**Crystals of two elements and their calculated bulk moduli**

Calculations with PBEsol in the unnamed plane-wave code provide the bulk moduli of the 13 crystals of two elements compiled below. Unlike the other quantities, the mean atomic mass is obtained from the formula rather than from the calculations.

\begin{tabular}{lrr}
\hline
crystal & bulk modulus (GPa) & mean atomic mass (u) \\
\hline
Nb3Au (Cmmm) & 190 & 118.9 \\
MgSe (P6\_3mc) & 48 & 51.6 \\
Ni3Sn4 (C2/m) & 115 & 93.0 \\
ZrS (Fm-3m) & 148 & 61.6 \\
ZnSe (F-43m) & 65 & 72.2 \\
MoPt (Pmma) & 305 & 145.5 \\
CaSi2 (I4\_1/amd) & 62 & 32.1 \\
VPt3 (R-3m) & 269 & 159.0 \\
IrMn (P4/mmm) & 315 & 123.6 \\
GdPd3 (Pm-3m) & 145 & 119.1 \\
MgSe (F-43m) & 48 & 51.6 \\
Al12W (Im-3) & 97 & 39.0 \\
Nb4N3 (I4/mmm) & 304 & 59.1 \\
\hline
\end{tabular}

Separating the 3 crystals that contain selenium from the others gives mean bulk modulus values of 54 GPa and 195 GPa, respectively. Across the table, mean atomic mass and bulk modulus tend to increase together: crystals with a higher mean atomic mass mostly have a higher bulk modulus. GdPd3 and Nb4N3 run counter to this trend. The mean atomic mass is 119.1 u for GdPd3 and 59.1 u for Nb4N3, whereas the bulk modulus is 145 GPa and 304 GPa, so that the bulk modulus of GdPd3 is lower despite its higher mean atomic mass.